Defect formation energy and maximum gap near the Fermi level for a set of point defects in crystals that contain gallium

Calculations with PBE, performed in Quantum ESPRESSO 7.5, provide the defect formation energy and maximum gap near the Fermi level of the 18 point defects in crystals that contain gallium gathered in the following table.

| crystal | crystal structure | defect | defect formation energy (eV) | max. gap near the Fermi level (eV) |
|---|---|---|---|---|
| AlGaB4N6 | P3m1 | Al-on-Ga antisite, cell of 48 atoms | -2.2 | 3.39 |
| AlGaIn2O6 | P-6m2 | In vacancy, cell of 29 atoms | 8.4 | 1.72 |
| MgGa4CdO8 | F-43m | O vacancy (next to 1 Cd and 3 Ga), cell of 27 atoms | 3.5 | 0.92 |
| Ga2SiO5 | Pnma | Si interstitial, cell of 33 atoms | 4.2 | 0.92 |
| AlGa2InO6 | R3 | Al-on-In antisite, cell of 40 atoms | -3.3 | 2.46 |
| GaCuSeS | I2_12_12_1 | S vacancy, cell of 31 atoms | 2.4 | 0.58 |
| AlGaInN3 | P3m1 | In-on-Ga antisite, −1.5% biaxial strain in the (0001) plane, cell of 24 atoms | 1.6 | 0.74 |
| GaIn5P6 | P3m1 | Ga-on-In antisite (site 3 of 5), cell of 36 atoms | -0.3 | 0.36 |
| GaTe | – | Ga vacancy, sheet, cell of 35 atoms | 1.7 | 0.68 |
| AlGaInAs3 | Cm | Al-on-Ga antisite (site 2 of 2), cell of 24 atoms | -0.3 | 0.29 |
| Al2GaN3 | Immm | H interstitial, cell of 31 atoms | 3.5 | 2.47 |
| GaInSb2 | R3m | Sb vacancy (next to 3 Ga and 1 In), cell of 27 atoms | 2.4 | 0.24 |
| GaAlN2 | R-3m | Al-on-Ga antisite, cell of 28 atoms | -2.4 | 2.34 |
| Al2GaInN4 | Pm | Al-on-In antisite, cell of 32 atoms | -3.5 | 1.72 |
| Al3GaSb2P2 | P-4m2 | Al-on-Ga antisite, cell of 32 atoms | 0.0 | 0.86 |
| GaP | wurtzite | P-on-Ga antisite, cell of 36 atoms | 3.5 | 0.29 |
| Al2GaInO6 | Cm | Ga-on-Al antisite (4-fold site), cell of 30 atoms | 2.7 | 2.46 |
| Sc2GaInO6 | P-3m1 | O vacancy (next to 3 Ga and 1 Sc), cell of 29 atoms | 3.3 | 1.48 |

Among these crystals, the Al-on-Ga antisite in AlGaB4N6 has the largest maximum gap near the Fermi level, at 3.39 eV, while the Sb vacancy in GaInSb2 has the smallest, at 0.24 eV. The maximum gap near the Fermi level does not follow the defect formation energy in any recognizable way across these crystals.

Throughout, the defects are neutral, and the energies assume that atoms are exchanged with the pure elements.